The table lists the formation energy, effective electron mass and minimum direct gap of 9 crystals of space group P-4m2, calculated with PBEsol in VASP.

```
crystal       formation energy (eV/atom)  electron mass (mₑ)  minimum direct gap (eV)
Hf3SnO8                           -3.137                0.44                     2.63
Ba2Zr2N3F3                        -2.342                0.50                     1.72
Cs2Sr2Br3Cl3                      -2.217                0.38                     4.66
TaAsO4                            -1.952                0.47                     1.36
Cs2Ge2I3Cl3                       -1.158                0.10                     0.35
Cs2K3CuTeO2                       -1.056                0.47                     0.85
Zn4TeSeS2                         -0.632                0.12                     0.96
Al2CS                             -0.531                0.26                     1.31
AlGa2As3                          -0.351                0.05                     0.75
```

In general, a larger effective electron mass goes with a lower formation energy in this table, although the relation does not hold for every pair. An exception to this tendency is Cs2K3CuTeO2: its effective electron mass is larger than that of Cs2Sr2Br3Cl3 (0.47 mₑ against 0.38 mₑ), yet its formation energy is higher (-1.056 eV/atom against -2.217 eV/atom).